Computed maximum atomic spin moments of crystals that contain cobalt

For 12 crystals that contain cobalt, I calculated the maximum atomic spin moments with PBE in VASP, and the results are in the table below. These calculations start from structures that had already been relaxed with PBEsol. As for the mean atomic mass, that is taken from the formula rather than calculated.

```
crystal	structure	max. spin moment of an atom (μB)	mean atomic mass (u)
Fe3CoNi8	Pmmm	2.817	58.00
Fe3CoPd2	P3m1	2.730	73.22
FeCoPd	P3m1	2.717	73.73
Cr2CoO4	spinel	2.713	32.42
Fe3Co10Ni	P3m1	2.196	58.25
CoAg4	I4/m	1.739	98.08
CoCu4	C2/m	1.371	62.62
CoRuSiGe	P2_1	0.759	65.18
TiNbAl2Co8	P3m1	0.723	55.52
AlCo	NiAs type	0.627	42.96
TiTa2NbCo8	P3m1	0.591	81.18
CoPd2RuGe2	P-6m2	0.245	86.35
```

Fe3CoNi8 has the largest maximum atomic spin moment in the table, at 2.817 μB, and CoPd2RuGe2 the smallest, at 0.245 μB. Between the mean atomic mass and the maximum atomic spin moment there is no clear connection in these results. On average, the maximum atomic spin moment is 2.615 μB for the 4 crystals that contain iron and 1.096 μB for the others.